**Computed values of Fermi velocity and density of states near the Fermi level for crystals with the hcp structure**

The table lists the Fermi velocity and density of states near the Fermi level of 12 crystals with the hcp structure, all calculated with LDA (VWN) in FLEUR. The crystal structures had been relaxed with PBEsol before these calculations.

```
crystal  mean Fermi velocity (×10⁵ m/s)  DOS within 0.2 eV of the Fermi level (states/eV per atom)
Ni                                1.961                                                       2.00
Pd                                2.548                                                       2.35
Lu                                3.115                                                       1.64
Hf                                3.817                                                       0.83
Rh                                3.951                                                       1.59
Mo                                5.221                                                       1.29
Re                                5.595                                                       0.85
Rb                                6.551                                                       0.90
Os                                7.961                                                       0.58
Ag                               12.894                                                       0.29
Au                               12.901                                                       0.30
Cd                               13.164                                                       0.23
```

In most cases, a higher Fermi velocity went with a lower density of states near the Fermi level. One counterexample was Mo, whose Fermi velocity of 5.221 ×10⁵ m/s was higher than that of Hf, at 3.817 ×10⁵ m/s. Its density of states near the Fermi level, 1.29 states/eV per atom, was nevertheless higher than the 0.83 states/eV per atom found for Hf. Of the crystals in the table, Cd had the highest Fermi velocity, at 13.164 ×10⁵ m/s, and Ni the lowest, at 1.961 ×10⁵ m/s.